For 6 crystals of three elements, the volume per atom and density were calculated with r2SCAN in VASP. The values are collected in the following table.

```json
[
  {"crystal": "Nb2RuN3 (P-62m)", "volume per atom (Å³)": 10.7, "density (g/cm³)": 8.5},
  {"crystal": "Co4RuSi10 (C2/m)", "volume per atom (Å³)": 12.9, "density (g/cm³)": 5.3},
  {"crystal": "LiHgCl3 (cubic perovskite)", "volume per atom (Å³)": 28.9, "density (g/cm³)": 3.6},
  {"crystal": "HfSiO4 (P-6m2)", "volume per atom (Å³)": 22.8, "density (g/cm³)": 3.3},
  {"crystal": "Al2Cu9Ru (P-3m1)", "volume per atom (Å³)": 12.1, "density (g/cm³)": 8.3},
  {"crystal": "Ga2SbP3 (I-4m2)", "volume per atom (Å³)": 23.4, "density (g/cm³)": 4.2}
]
```

The volume per atom ranges from 10.7 Å³ for Nb2RuN3 to 28.9 Å³ for LiHgCl3. A crystal with a larger volume per atom usually has a lower density, with some exceptions.

One counterexample is LiHgCl3, whose volume per atom of 28.9 Å³ is larger than that of HfSiO4 (22.8 Å³). Its density of 3.6 g/cm³ is nevertheless higher than the 3.3 g/cm³ found for HfSiO4. The higher density of LiHgCl3 despite its larger volume per atom follows from its mean atomic mass, 62.78 u compared with 45.10 u for HfSiO4. The mean volume per atom is 11.9 Å³ among the 3 crystals that contain ruthenium and 25.0 Å³ among the others.